The table below lists elastic constant C11, density and shear modulus for 13 crystals that contain molybdenum, all calculated with PET-OMat-S in UPET 0.3.1. Keep in mind that these calculations cannot show whether all of these crystals can be made. Some of them exist only on paper.

```
crystal      structure  C11 (GPa)  density (g/cm³)  shear modulus (GPa)
Cs2MoBr3Cl3        R3m      14.98            3.662                    4
ZrMoTe8           P422      69.63            6.573                   19
V2NiMoSi2          R3m     212.20            6.147                   34
ErNbMo4          F-43m     241.30            9.715                   52
Hf3Ga3Mo2     P6_3/mcm     243.83           11.006                   70
AlMo3            Fm-3m     249.67            8.429                   55
AlCo6Mo         P4/mmm     257.06            8.712                   97
Ta2NbMoP4         P3m1     284.62            8.963                  124
Ta3NbMo4        P4/mmm     292.25           12.545                   58
Al2RhMo         P4/mmm     293.61            7.253                   69
MoGe2C3         P6_3mc     300.29            6.135                   85
TiNi9Mo2           R3m     335.73            8.997                   80
Ti3Cr2MoN6         P-6     400.95            5.942                  119
```

- For shear modulus, the range runs from 4 GPa for Cs2MoBr3Cl3 up to 124 GPa for Ta2NbMoP4.
- In most cases a higher elastic constant C11 goes along with a higher shear modulus.
- Compare TiNi9Mo2 with Ta2NbMoP4: TiNi9Mo2 has the higher elastic constant C11, 335.73 GPa against 284.62 GPa, and still its shear modulus is lower, 80 GPa against 124 GPa.